Calculated bulk modulus, shear modulus and transverse speed of sound for crystals that contain mercury

All values in the table come from PET-OMat-S calculations in UPET, and they cover the bulk modulus, shear modulus and transverse speed of sound of 15 crystals that contain mercury.

<table>
<tr><th>crystal</th><th>structure</th><th>bulk modulus (GPa)</th><th>shear modulus (GPa)</th><th>transverse speed of sound (km/s)</th></tr>
<tr><td>Zn2HgPbTe4</td><td>Cm</td><td>23.12</td><td>8.74</td><td>1.17</td></tr>
<tr><td>NaHgCl2</td><td>P4/mmm</td><td>26.90</td><td>4.89</td><td>1.02</td></tr>
<tr><td>Hg2As3I</td><td>C2/c</td><td>29.79</td><td>12.31</td><td>1.30</td></tr>
<tr><td>HgCdTe2</td><td>R3m</td><td>33.25</td><td>13.47</td><td>1.45</td></tr>
<tr><td>Cd4HgTe5</td><td>I-4</td><td>33.84</td><td>12.71</td><td>1.47</td></tr>
<tr><td>Hg2TeSe</td><td>P-4m2</td><td>36.22</td><td>14.05</td><td>1.37</td></tr>
<tr><td>Hg5Te3Se2</td><td>Imm2</td><td>36.61</td><td>14.34</td><td>1.39</td></tr>
<tr><td>Zn2CdHgTe4</td><td>I-4</td><td>37.93</td><td>17.25</td><td>1.69</td></tr>
<tr><td>Hg5Te2S3</td><td>R3m</td><td>40.03</td><td>13.75</td><td>1.37</td></tr>
<tr><td>HgSnTeS</td><td>P4/mmm</td><td>44.57</td><td>18.67</td><td>1.61</td></tr>
<tr><td>Cd3Hg2Se3S2</td><td>R3m</td><td>45.64</td><td>15.35</td><td>1.60</td></tr>
<tr><td>Li4NiHg2Sn</td><td>R3m</td><td>47.86</td><td>19.51</td><td>1.61</td></tr>
<tr><td>YHg</td><td>R-3m</td><td>54.34</td><td>22.52</td><td>1.62</td></tr>
<tr><td>ZnCd2HgS4</td><td>Pc</td><td>54.88</td><td>20.16</td><td>1.97</td></tr>
<tr><td>Zn3Hg2S5</td><td>R3m</td><td>58.42</td><td>23.61</td><td>2.07</td></tr>
</table>

On the whole, the bulk modulus rises with the shear modulus in this table. Hg5Te3Se2 doesn't follow this. Its shear modulus is higher than that of Hg5Te2S3 (14.34 GPa against 13.75 GPa), yet its bulk modulus, 36.61 GPa, is lower than the 40.03 GPa of Hg5Te2S3.